Table of elastic constant C11, Young's modulus and lattice parameter a for crystals of space group Fm-3m that contain chlorine

I calculated the elastic constant C11, Young's modulus and lattice parameter a of 14 crystals of space group Fm-3m that contain chlorine with MACE-MPA-0, using MACE 0.3.16, and the table lists the results.

```
crystal	C11 (GPa)	Young's modulus (GPa)	a (Å)
Cs2PbCl6	17	12.87	10.9454
Cs2HfCl6	11	9.34	10.7886
K3PCl6	39	13.13	10.7646
Cs2WCl6	10	9.11	10.6759
Cs2TiCl6	12	10.71	10.5975
CaLi6Cl8	47	44.50	10.5287
Li6HgCl8	49	44.18	10.5002
Li6CdCl8	50	45.15	10.4618
Li6MnCl8	54	48.37	10.4259
Li6MgCl8	50	46.02	10.3855
Li6FeCl8	50	44.43	10.3613
Li6ZnCl8	49	44.38	10.3558
Li6CuCl8	38	29.59	10.3315
Li6NiCl8	52	45.28	10.2911
```

On the whole, the elastic constant C11 is higher where the Young's modulus is higher. The tendency does not hold for CaLi6Cl8 and Li6HgCl8: with 44.50 GPa the Young's modulus of CaLi6Cl8 is higher than the 44.18 GPa of Li6HgCl8, while the elastic constant C11 of CaLi6Cl8, 47 GPa, is lower than that of Li6HgCl8, 49 GPa.